### Crystals of space group I4/mmm: calculated densities of states near the Fermi level

I calculated the densities of states near the Fermi level of 13 crystals of space group I4/mmm with LDA (VWN) in FLEUR and list the results in the table below. The structures used here had been relaxed beforehand with PBEsol, a different method. The mean atomic mass in the table is not a result of the calculations but follows directly from each formula.

\begin{tabular}{lrr}
\hline
crystal & DOS within 0.2 eV of the Fermi level (states/eV per atom) & mean atomic mass (u) \\
\hline
Pd3Mo & 0.76 & 103.80 \\
SrRu2P2 & 0.33 & 70.34 \\
Fe3Pd2 & 0.83 & 76.08 \\
BaAl4 & 0.27 & 49.05 \\
Ti2VC3 & 0.35 & 30.45 \\
Tl4Bi3Sb & 0.47 & 195.78 \\
NiCuSn & 0.42 & 80.32 \\
LaRu2Ge2 & 0.47 & 97.26 \\
TaAl3 & 0.16 & 65.47 \\
SrSnBi2 & 0.60 & 156.07 \\
CoIr2Si6 & 0.35 & 67.99 \\
YRu2Si2 & 0.52 & 69.44 \\
V4Ag5 & 0.65 & 82.57 \\
\hline
\end{tabular}

The density of states near the Fermi level ranges from 0.16 states/eV per atom for TaAl3 to 0.83 states/eV per atom for Fe3Pd2. Crystals with a higher mean atomic mass tend to have a higher density of states near the Fermi level as well.

An exception: Tl4Bi3Sb has a higher mean atomic mass than Fe3Pd2 (195.78 u against 76.08 u), yet its density of states near the Fermi level of 0.47 states/eV per atom is lower than the 0.83 states/eV per atom of Fe3Pd2. NiCuSn is a further exception: its mean atomic mass is higher than that of YRu2Si2 (80.32 u against 69.44 u), yet its density of states near the Fermi level is lower than that of YRu2Si2 (0.42 states/eV per atom against 0.52 states/eV per atom).